Effective electron mass and mean nearest-neighbour distance of crystals of space group R3m that contain oxygen, computed values

The effective electron mass and mean nearest-neighbour distance of the 15 crystals of space group R3m that contain oxygen in the following table are calculated values, obtained with r2SCAN as implemented in VASP 6.6.1. Unlike the other columns, the mean atomic mass is derived from the formula rather than calculated.

```
crystal     electron mass (mₑ)  mean nearest-neighbour distance (Å)  mean atomic mass (u)
KBrO3                      0.7                                 1.91                 33.40
HfGeO3                     0.6                                 1.98                 59.82
Mg2Zn2CdO5                 0.3                                 1.98                 37.18
NaAsCO                     0.7                                 1.76                 31.48
K2BrClO6                   0.9                                 1.84                 28.95
GaInO3                     0.2                                 2.04                 46.51
LiCNO                      0.7                                 1.43                 12.24
LuScO3                     0.9                                 2.09                 53.58
HfSnO3                     0.4                                 2.06                 69.04
CsRbBr2O6                  0.8                                 1.97                 47.42
ScGe3H3O6                  0.9                                 1.40                 27.84
ScH3C3O6                   1.2                                 1.26                 13.85
MgZnCd2O4                  0.2                                 2.02                 47.31
MgZn2CdO4                  0.2                                 1.99                 41.43
ScInCdO4                   0.3                                 2.12                 48.03
```

Of all the crystals in the table, ScInCdO4 shows the largest mean nearest-neighbour distance (2.12 Å) and ScH3C3O6 the smallest (1.26 Å). The mean nearest-neighbour distance and the mean atomic mass tend to rise together: where the mean nearest-neighbour distance is larger, the mean atomic mass is mostly higher too. GaInO3 and HfGeO3 go against this: GaInO3 has the larger mean nearest-neighbour distance of the two (2.04 Å against 1.98 Å), yet its mean atomic mass is lower (46.51 u against 59.82 u). Another case of this kind is found in MgZn2CdO4 and CsRbBr2O6. At 1.99 Å, the mean nearest-neighbour distance of MgZn2CdO4 is larger than the 1.97 Å of CsRbBr2O6, but the mean atomic mass of MgZn2CdO4, 41.43 u, is lower than the 47.42 u of CsRbBr2O6.